### Results for crystals of four elements: mean nearest-neighbour distance and density

Using UPET at the PET-OMat-S level, we calculated the mean nearest-neighbour distance and density of 17 crystals of four elements. The results are tabulated below.

| crystal | structure | mean nearest-neighbour distance (Å) | density (g/cm³) |
|---|---|---|---|
| HfTaCN | R3m | 2.24 | 13.9 |
| ScAl2B5N8 | Cm | 1.66 | 3.4 |
| HfTiMo2Si4 | Pmm2 | 2.59 | 7.1 |
| Ni3Pd3Si2Ge | Pm | 2.37 | 8.7 |
| Ta2CrRuN2 | P4mm | 2.12 | 12.9 |
| TiNbAl2Cu4 | Pmm2 | 2.66 | 6.6 |
| Mg2CrSO8 | Amm2 | 1.65 | 3.0 |
| ZrHfAl2N4 | P2/m | 2.14 | 7.5 |
| Ca2Ti2S3O3 | Fmm2 | 2.13 | 3.2 |
| TaNbGa2N4 | P-6m2 | 2.15 | 9.4 |
| Al4CoRhRu2 | Cmmm | 2.56 | 7.5 |
| La2ScFeO6 | P-6m2 | 2.10 | 5.3 |
| Cd3Ag2Au3Pd4 | P-3m1 | 2.80 | 12.3 |
| K2LiSbCl6 | Fm-3m | 2.80 | 2.5 |
| Mg2HgSn2S5 | I4/mmm | 2.64 | 4.9 |
| ZrHfMo4N6 | P3m1 | 2.20 | 9.5 |
| AuPtGe5Sn3 | P1 | 2.69 | 8.6 |

No clear trend links the density to the mean nearest-neighbour distance across this set.